Computed volume per atom and density across crystals of three elements

Runs with PBE in VASP 6.6.1 give the volume per atom and density of 11 crystals of three elements shown below. The atomic mass column needs no calculation. Each value derives from the formula.

| crystal | volume per atom (Å³) | mean atomic mass (u) | density (g/cm³) |
|---|---|---|---|
| Na2PS (P6/mmm) | 22.8 | 27 | 1.99 |
| Ti3NO2 (P-62m) | 9.8 | 32 | 5.36 |
| Zn2SnO3 (P-3) | 13.9 | 50 | 5.93 |
| Ga2GeO (P-6m2) | 15.4 | 57 | 6.14 |
| FeCo3Ge4 (R3) | 12.6 | 65 | 8.65 |
| RbReB2 (P4/mmm) | 17.0 | 73 | 7.17 |
| Ca2PbB (P4/mmm) | 24.5 | 75 | 5.05 |
| TaInS3 (I4/mcm) | 21.8 | 78 | 5.98 |
| Nb3CdB (Pmmm) | 18.0 | 80 | 7.41 |
| MgCdTe2 (P-4m2) | 35.4 | 98 | 4.60 |
| TlHgBr3 (cubic perovskite) | 35.3 | 129 | 6.07 |

At the top in volume per atom stands MgCdTe2 with 35.4 Å³, at the bottom Ti3NO2 with 9.8 Å³. A larger volume per atom mostly goes with a higher mean atomic mass. Exceptions exist, among them Na2PS and FeCo3Ge4. The volume per atom of Na2PS is larger (22.8 Å³ versus 12.6 Å³), while its mean atomic mass is lower (27 u versus 65 u). The 3 crystals that contain oxygen have a mean volume per atom of 13.0 Å³, the rest 23.4 Å³.